The table lists ionisation energy, mean nearest-neighbour distance and minimum direct gap for 7 sheets that contain indium. All values were calculated with HSE06+D3 in VASP.

| crystal | form | ionisation energy (eV) | mean nearest-neighbour distance (Å) | minimum direct gap (eV) |
|---|---|---|---|---|
| AlIn2Se3 | single layer | 6.481 | 2.4924 | 2.91 |
| InS | 4 layers | 6.406 | 2.5174 | 1.95 |
| InSiTe3 | 2 layers | 5.614 | 2.5614 | 1.32 |
| InSbS | single layer | 5.793 | 2.6154 | 2.59 |
| InGeTe3 | single layer | 5.689 | 2.6257 | 1.66 |
| InBr3 | 3 layers | 8.134 | 2.6888 | 4.04 |
| In2TeSe | 2 layers | 5.946 | 2.7386 | 1.62 |

The mean nearest-neighbour distance of In2TeSe is 2.7386 Å, the largest here. The mean nearest-neighbour distance of AlIn2Se3 is 2.4924 Å, the smallest here. Sorting by mean nearest-neighbour distance does not put the minimum direct gap in any clear order.